On the volume per atom and density of crystals of space group I2_12_12_1

The following table gathers calculated volume per atom and density for 11 crystals of space group I2_12_12_1. The calculations were performed in UPET at the PET-MAD-S 1.6 level. The mean atomic mass is not a result of the calculations but follows directly from the chemical formula.

```
crystal       volume per atom (Å³)  mean atomic mass (u)  density (g/cm³)
CdPbAsP                       28.4                   106              6.2
ZnSnSbAs                      28.3                    95              5.6
CdSnAsP                       26.9                    84              5.2
MgSiSbAs                      26.7                    62              3.9
AlGaSbAs                      25.9                    73              4.7
Zn3Sn2PbAs5P                  25.3                    87              5.7
InAgIN                        24.2                    91              6.2
CdGeAsP                       23.8                    73              5.1
LiGaAsCl                      22.7                    47              3.4
BeSnTeC                       19.3                    67              5.8
LaTiNO2                       12.3                    47              6.3
```

The volume per atom ranges from 12.3 Å³ for LaTiNO2 to 28.4 Å³ for CdPbAsP. In most cases, the crystal with the higher mean atomic mass of a given pair is also the one with the larger volume per atom. The tendency does not hold for InAgIN and MgSiSbAs. Although the mean atomic mass of InAgIN is higher (91 u as against 62 u), its volume per atom of 24.2 Å³ is smaller than the 26.7 Å³ of MgSiSbAs. In the series CdGeAsP 23.8 Å³, CdSnAsP 26.9 Å³, CdPbAsP 28.4 Å³, only one element changes, moving down a group of the periodic table, and the volume per atom rises at each step.

Calculations of this kind do not reveal whether all of these crystals can actually be made, and some of them exist only on paper.